The table lists mean nearest-neighbour distance, minimum optical phonon frequency and maximum zone-centre phonon frequency without LO shift for 10 crystals of space group I4_1/amd, calculated with HSE06 in the unnamed plane-wave code.

| crystal | mean nearest-neighbour distance (Å) | min. optical phonon at Γ (cm⁻¹) | max. phonon at Γ, no LO shift (cm⁻¹) |
|---|---|---|---|
| SrAg2S2 | 2.506 | 20.44 | 339 |
| Sn | 3.041 | 47.35 | 127 |
| BaCu2O2 | 1.993 | 59.34 | 608 |
| LaGa2 | 2.778 | 60.96 | 239 |
| LaGe2 | 2.783 | 64.27 | 218 |
| LuVO4 | 1.789 | 105.55 | 946 |
| LaSi2 | 2.590 | 107.34 | 452 |
| ZrSiO4 | 1.707 | 146.42 | 1019 |
| HfSiO4 | 1.705 | 150.98 | 1030 |
| Ti2N | 2.029 | 226.60 | 656 |

Mean nearest-neighbour distance and maximum zone-centre phonon frequency without LO shift tend to move in opposite directions: where mean nearest-neighbour distance is larger, maximum zone-centre phonon frequency without LO shift is usually lower. The tendency does not hold for LaSi2 and SrAg2S2. Despite a larger mean nearest-neighbour distance (2.590 Å against 2.506 Å), LaSi2 has a higher maximum zone-centre phonon frequency without LO shift, 452 cm⁻¹ against 339 cm⁻¹. Mean nearest-neighbour distance ranges from 1.705 Å for HfSiO4 to 3.041 Å for Sn.